# Overview of ionisation energy and minimum direct gap in films that contain tellurium

For 16 films that contain tellurium, the ionisation energy and minimum direct gap were calculated with r2SCAN+rVV10 using the unnamed code, and the results are given below.

| crystal | crystal structure | film | ionisation energy (eV) | minimum direct gap (eV) |
|---|---|---|---|---|
| SnPb2Te2Se(10-10) | P-3m1 | 15.7 Å | 4.5 | 0.63 |
| Pb5Te3Se2(11-20) | R-3m | 6.7 Å | 4.5 | 0.54 |
| Sc2GeTe3Se(010) | Imm2 | 14.5 Å | 4.6 | 0.56 |
| Lu2Tl5Bi3Te10(11-20) | – | 11 Å, Lu at the surface | 4.6 | 0.91 |
| CdPbTe2(11-20) | R-3m | 11.2 Å | 4.8 | 0.36 |
| RuTeSe(010) | Pmn2_1 | 18.5 Å | 4.8 | 0.46 |
| Sc2Tl5Bi3Te10(11-20) | – | 11 Å, Sc at the surface | 4.8 | 0.93 |
| PbTe(110) | rock salt | 9.0 Å | 4.9 | 1.22 |
| ZnTe(11-20) | P6_422 | 11.4 Å | 5.0 | 0.73 |
| Cu2GeTeS2(100) | Imm2 | 7.8 Å | 5.1 | 0.45 |
| HgZnTe2(11-20) | R3m | 9.0 Å | 5.3 | 1.44 |
| ZnInAsTe(11-20) | R3m | 4.3 Å | 5.4 | 2.14 |
| Zn4TeSe2S(11-20) | P3m1 | 10.0 Å | 5.6 | 2.15 |
| MgZnTe2(110) | I-42d | 6.7 Å | 5.7 | 2.46 |
| BeCdTeSe(11-20) | P3m1 | 12.5 Å | 5.7 | 2.05 |
| MgZn2Te3(11-20) | P3m1 | 4.4 Å | 5.8 | 3.00 |

As a tendency, the minimum direct gap grows with the ionisation energy across these crystals. The tendency does not hold for Cu2GeTeS2(100) and Lu2Tl5Bi3Te10(11-20). With 5.1 eV against 4.6 eV, Cu2GeTeS2(100) leads in ionisation energy, while its minimum direct gap of 0.45 eV is smaller than the 0.91 eV of Lu2Tl5Bi3Te10(11-20). Averaged over the 6 crystals that contain zinc, the minimum direct gap is 1.99 eV, compared with 0.81 eV for the rest. The minimum direct gap ranges from 0.36 eV for CdPbTe2(11-20) to 3.00 eV for MgZn2Te3(11-20).